Table of crystals of space group Cmmm with Fermi velocity and density of states near the Fermi level

We calculate Fermi velocity and density of states near the Fermi level for 9 crystals of space group Cmmm with PBE, running FLEUR, and list the results below. The structures come from an earlier relaxation with LDA, a different method from the one used here. We take the mean atomic mass from the formula, not from the calculations.

```json
[
  {"crystal": "VSi", "mean Fermi velocity (×10⁵ m/s)": 4.366, "DOS within 0.2 eV of the Fermi level (states/eV per atom)": 0.70, "mean atomic mass (u)": 39.51},
  {"crystal": "Fe3Co", "mean Fermi velocity (×10⁵ m/s)": 3.109, "DOS within 0.2 eV of the Fermi level (states/eV per atom)": 1.01, "mean atomic mass (u)": 56.62},
  {"crystal": "ZrSi", "mean Fermi velocity (×10⁵ m/s)": 5.224, "DOS within 0.2 eV of the Fermi level (states/eV per atom)": 0.44, "mean atomic mass (u)": 59.65},
  {"crystal": "CoMo3", "mean Fermi velocity (×10⁵ m/s)": 4.347, "DOS within 0.2 eV of the Fermi level (states/eV per atom)": 0.71, "mean atomic mass (u)": 86.70},
  {"crystal": "CoRu3", "mean Fermi velocity (×10⁵ m/s)": 3.779, "DOS within 0.2 eV of the Fermi level (states/eV per atom)": 1.41, "mean atomic mass (u)": 90.54},
  {"crystal": "TaSi", "mean Fermi velocity (×10⁵ m/s)": 8.455, "DOS within 0.2 eV of the Fermi level (states/eV per atom)": 0.40, "mean atomic mass (u)": 104.52},
  {"crystal": "Ag3Pd", "mean Fermi velocity (×10⁵ m/s)": 9.049, "DOS within 0.2 eV of the Fermi level (states/eV per atom)": 0.30, "mean atomic mass (u)": 107.51},
  {"crystal": "AgAuSb2", "mean Fermi velocity (×10⁵ m/s)": 12.173, "DOS within 0.2 eV of the Fermi level (states/eV per atom)": 0.39, "mean atomic mass (u)": 137.09},
  {"crystal": "TaW", "mean Fermi velocity (×10⁵ m/s)": 6.951, "DOS within 0.2 eV of the Fermi level (states/eV per atom)": 0.68, "mean atomic mass (u)": 182.39}
]
```

The Fermi velocity is highest for AgAuSb2 (12.173 ×10⁵ m/s) and lowest for Fe3Co (3.109 ×10⁵ m/s). The table shows the Fermi velocity mostly running against the density of states near the Fermi level: higher density of states near the Fermi level, lower Fermi velocity. Not every pair follows the pattern. For CoRu3 and Fe3Co, the densities of states near the Fermi level are 1.41 states/eV per atom and 1.01 states/eV per atom, so CoRu3 has the higher density of states near the Fermi level, yet the Fermi velocities are 3.779 ×10⁵ m/s and 3.109 ×10⁵ m/s, and the Fermi velocity of CoRu3 is the higher one. Among these crystals, 3 contain cobalt. Their Fermi velocity averages 3.745 ×10⁵ m/s, while the rest average 7.703 ×10⁵ m/s.